## How crystals of space group R-3m that contain iodine compare in lattice parameter a, Poisson's ratio and elastic constant C13

For 6 crystals of space group R-3m that contain iodine, we calculated the lattice parameter a, Poisson's ratio and elastic constant C13. The calculations used PBEsol and were carried out in SIESTA 5.4.2.

\begin{tabular}{lrrr}
\hline
crystal & a (Å) & Poisson's ratio & C13 (GPa) \\
\hline
Ca2PI & 4.25 & 0.241 & 21.6 \\
Ba2PI & 4.66 & 0.277 & 21.5 \\
KICl2 & 5.77 & 0.328 & 8.8 \\
RbICl2 & 5.96 & 0.309 & 9.1 \\
Li4IN & 3.86 & 0.235 & 17.4 \\
KNaI2 & 4.71 & 0.292 & 12.7 \\
\hline
\end{tabular}

The elastic constant C13 spans a range from 8.8 GPa for KICl2 to 21.6 GPa for Ca2PI. As a rule, the Poisson's ratio is lower where the elastic constant C13 is higher. Ca2PI and Li4IN break the pattern. The elastic constant C13 of Ca2PI, 21.6 GPa, is higher than the 17.4 GPa of Li4IN. Even so, its Poisson's ratio is higher: 0.241 against 0.235.